### Computed volume per atom and shear modulus of crystals of four elements

This file holds volume per atom and shear modulus for 14 crystals of four elements. The values come from PET-MAD-S 1.6 calculations run in UPET 0.3.1.

<table>
<tr><th>crystal</th><th>structure</th><th>volume per atom (Å³)</th><th>shear modulus (GPa)</th></tr>
<tr><td>CsRbSCl6</td><td>P4_2/mmc</td><td>28.8</td><td>8.0</td></tr>
<tr><td>Zn2Cd4PdPt</td><td>Pmm2</td><td>17.3</td><td>22.0</td></tr>
<tr><td>MgZn3HgSe5</td><td>R3m</td><td>24.8</td><td>22.5</td></tr>
<tr><td>In6SbAs3P2</td><td>P3m1</td><td>28.5</td><td>25.7</td></tr>
<tr><td>Al2Ga2BiSb3</td><td>Pmm2</td><td>29.9</td><td>26.6</td></tr>
<tr><td>In8SbAsP6</td><td>Cm</td><td>27.1</td><td>27.7</td></tr>
<tr><td>Zr3HfIn6Au6</td><td>I-42m</td><td>19.9</td><td>30.8</td></tr>
<tr><td>AlGaSbAs</td><td>Pmm2</td><td>25.9</td><td>33.6</td></tr>
<tr><td>Al2GaIn2As5</td><td>Cm</td><td>24.9</td><td>33.8</td></tr>
<tr><td>AlGa3P2N2</td><td>Cmm2</td><td>15.3</td><td>68.3</td></tr>
<tr><td>Ta3NbGe2Se2</td><td>C2</td><td>17.5</td><td>95.8</td></tr>
<tr><td>SiGe2SnO8</td><td>Cmm2</td><td>9.6</td><td>142.3</td></tr>
<tr><td>NbW3Si6Ge2</td><td>Cm</td><td>14.0</td><td>159.0</td></tr>
<tr><td>TaNb2V3N6</td><td>P-6</td><td>10.5</td><td>187.2</td></tr>
</table>

Crystals with a larger volume per atom mostly have a lower shear modulus. There are exceptions. The trend does not hold for AlGaSbAs and Zn2Cd4PdPt. Volume per atom: 25.9 Å³ for AlGaSbAs, 17.3 Å³ for Zn2Cd4PdPt. Shear modulus: 33.6 GPa for AlGaSbAs, 22.0 GPa for Zn2Cd4PdPt. So AlGaSbAs has the larger volume per atom, but its shear modulus is higher. For the 3 crystals that contain niobium, the shear modulus averages 147.3 GPa. For the remaining crystals it averages 40.1 GPa.